Comparing mean nearest-neighbour distance, Drude plasma energy and basal-plane product of resistivity and mean free path across crystals of three elements

In this section we compare 6 crystals of three elements. With PBEsol in VASP 6.6.1, we calculate their mean nearest-neighbour distance, Drude plasma energy and basal-plane product of resistivity and mean free path, which the table lists.

\begin{tabular}{lrrrr}
\hline
crystal & structure & mean nearest-neighbour distance (Å) & Drude plasma energy (eV) & basal-plane product of resistivity and mean free path (×10⁻¹⁶ Ω m²) \\
\hline
NbSnC2 & R3m & 2.099 & 3.821 & 22.99 \\
LaFe2P2 & I4/mmm & 2.367 & 4.057 & 14.46 \\
Y2Sc2O & P4/mmm & 2.493 & 3.511 & 13.28 \\
Ti2TaRu3 & P4/mmm & 2.654 & 4.183 & 12.86 \\
InAg2Au & P3m1 & 2.878 & 6.978 & 12.53 \\
NiCu2Ag & P4mm & 2.500 & 5.902 & 8.29 \\
\hline
\end{tabular}

The basal-plane product of resistivity and mean free path and the mean nearest-neighbour distance mostly move in opposite directions: a larger basal-plane product of resistivity and mean free path usually comes with a smaller mean nearest-neighbour distance. Ti2TaRu3 does not follow this trend. Its basal-plane product of resistivity and mean free path is larger than that of NiCu2Ag (12.86 ×10⁻¹⁶ Ω m² against 8.29 ×10⁻¹⁶ Ω m²), but its mean nearest-neighbour distance is larger (2.654 Å against 2.500 Å). The largest mean nearest-neighbour distance we find is that of InAg2Au, 2.878 Å, and the smallest mean nearest-neighbour distance is that of NbSnC2, 2.099 Å.